Crystals of the Cu3Au type: calculated density of states near the Fermi level, lattice parameter a and Fermi velocity

Calculations with rSCAN in VASP supply the density of states near the Fermi level, lattice parameter a and Fermi velocity of the 16 crystals of the Cu3Au type gathered in the following table.

| crystal | DOS within 0.2 eV of the Fermi level (states/eV per atom) | a (Å) | mean Fermi velocity (×10⁵ m/s) |
|---|---|---|---|
| InAg3 | 0.29 | 4.1845 | 13.03 |
| TaCo3 | 0.73 | 3.5988 | 2.92 |
| HfRh3 | 0.79 | 3.9099 | 4.70 |
| FeNi3 | 0.60 | 3.5086 | 3.74 |
| InFe3 | 0.57 | 3.8083 | 3.88 |
| InNi3 | 0.73 | 3.6968 | 2.97 |
| Ag3Sb | 0.28 | 4.2517 | 11.06 |
| AuHg3 | 0.35 | 4.4419 | 10.03 |
| Ni3Pt | 1.26 | 3.6206 | 2.90 |
| PtRu3 | 0.98 | 3.8182 | 6.24 |
| LiGa3 | 0.31 | 3.9997 | 13.34 |
| Ag3Au | 0.26 | 4.1029 | 11.12 |
| Al3Pt | 0.42 | 3.8970 | 6.87 |
| YPt3 | 0.64 | 4.0981 | 4.31 |
| Cu3Au | 0.25 | 3.7381 | 9.18 |
| Mg3Sn | 0.37 | 4.4529 | 9.82 |

Where the Fermi velocity is higher, the lattice parameter a is usually larger too. For LiGa3, the Fermi velocity of 13.34 ×10⁵ m/s exceeds the 9.82 ×10⁵ m/s of Mg3Sn, yet its lattice parameter a is smaller, 3.9997 Å against 4.4529 Å, contrary to the trend.

Cu3Au and YPt3 likewise run against the tendency, since Cu3Au combines a higher Fermi velocity (9.18 ×10⁵ m/s versus 4.31 ×10⁵ m/s for YPt3) with a lattice parameter a of 3.7381 Å, which is smaller than the 4.0981 Å found for YPt3. Among the 3 crystals that contain nickel, the mean lattice parameter a is 3.6087 Å, compared with 4.0232 Å for the remaining ones.